## Crystals that contain tin: calculated minimum direct gaps

We calculated the minimum direct gaps of 15 crystals that contain tin with HSE06@PBE, using GPAW 26.7.0, and the results are collected in the table. The structures used here were not relaxed with the same method. They had been relaxed earlier with PBE. The mean atomic mass in the table is taken from the formula rather than from the calculations.

```
crystal      structure  minimum direct gap (eV)  mean atomic mass (u)
Rb2SnF6          P-3m1                     7.61                    45
Sr2HfSnO6         P4/m                     5.36                    57
Ba4Zr5SnO15       Cmmm                     4.27                    55
Cs2SnCl6         Fm-3m                     3.96                    66
Rb2SnCl6         Fm-3m                     3.80                    56
SiGe2SnO8           P2                     3.58                    35
Ca2SnS4           Ama2                     3.49                    47
HfSiGe3SnN8         Pm                     2.63                    47
HfCd2SnO6         I4/m                     2.45                    62
BaAg2SnS4         I222                     2.01                    75
SiSnSe4           Fmm2                     1.81                    77
HfSn3S8           R-3m                     1.63                    66
Ge3SnTe2SeS         Pm                     1.20                    88
GeSnTeS             Cm                     0.68                    88
GeSn2Te2Se        P3m1                     0.55                   107
```

Of all the crystals listed, Rb2SnF6 has the largest minimum direct gap (7.61 eV) and GeSn2Te2Se the smallest (0.55 eV). If we compare the minimum direct gap with the mean atomic mass, the one generally rises as the other falls, though not in every case. Sr2HfSnO6 does not fit this tendency: its minimum direct gap is larger than that of SiGe2SnO8 (5.36 eV against 3.58 eV), yet its mean atomic mass is higher (57 u against 35 u).